For 7 crystals of two elements, we calculated the volume per atom, minimum direct gap and density with r2SCAN+D3(BJ) in the unnamed plane-wave code, and the results are listed in the table. The mean atomic mass in the table is not a calculated result. It follows directly from the chemical formula.

| crystal | volume per atom (Å³) | minimum direct gap (eV) | mean atomic mass (u) | density (g/cm³) |
|---|---|---|---|---|
| BiBr (C2/m) | 35.051 | 0.98 | 144 | 6.84 |
| Bi2Se3 (Pnma) | 28.416 | 1.30 | 131 | 7.65 |
| SnO2 (P6_222) | 22.553 | 2.70 | 50 | 3.70 |
| Ge3N4 (P31c) | 12.303 | 2.90 | 39 | 5.28 |
| CBr4 (C2/c) | 29.787 | 3.03 | 66 | 3.70 |
| CS2 (rutile) | 26.930 | 3.17 | 25 | 1.56 |
| H4C5 (P2_1/c) | 9.162 | 3.34 | 7 | 1.29 |

Of all the crystals listed, BiBr has the largest volume per atom (35.051 Å³) and H4C5 the smallest (9.162 Å³). A larger volume per atom usually goes with a higher mean atomic mass in this table. This is a tendency, and it has exceptions. The tendency does not hold everywhere. Take CBr4 and Bi2Se3: CBr4 has the larger volume per atom, 29.787 Å³ against 28.416 Å³, but its mean atomic mass of 66 u is lower than the 131 u of Bi2Se3.